The table below lists the work function and density of states near the Fermi level of 13 films that contain phosphorus, all calculated with RPBE in GPAW. The geometries entering these calculations come from an earlier relaxation with PBEsol.

```
crystal,crystal structure,film,work function (eV),DOS within 0.2 eV of the Fermi level (states/eV per atom)
Co3B2P(010),–,"11 Å, P at the surface",4.968,0.748
WP(100),–,"8 Å, P at the surface",4.814,0.536
GaAlP2(001),Pmmn,21.6 Å,4.770,0.376
Ga4In6As5P5(11-20),–,"10 Å, Ga at the surface",4.637,0.546
Al4In6As5P5(11-20),–,"10 Å, Al at the surface",4.517,0.457
In6Sb4As5P5(11-20),–,"10 Å, Sb at the surface",4.343,0.660
In2AsP(11-20),–,"10 Å, In at the surface",4.302,0.542
GaB2P3(10-10),–,"8 Å, Ga at the surface",4.273,0.338
W3BiP2(100),–,"8 Å, Bi at the surface",4.248,0.528
BaMn2SbP(101),–,"7 Å, Sb at the surface",4.104,0.726
InB2P3(10-10),–,"8 Å, In at the surface",4.093,0.360
TaP(11-20),WC type,6.6 Å,4.023,0.532
BaMn2P2(101),–,"7 Å, P at the surface",3.747,0.768
```

If the crystals are sorted by density of states near the Fermi level, their work function shows no clear pattern. The work function ranges from 3.747 eV for BaMn2P2(101) to 4.968 eV for Co3B2P(010).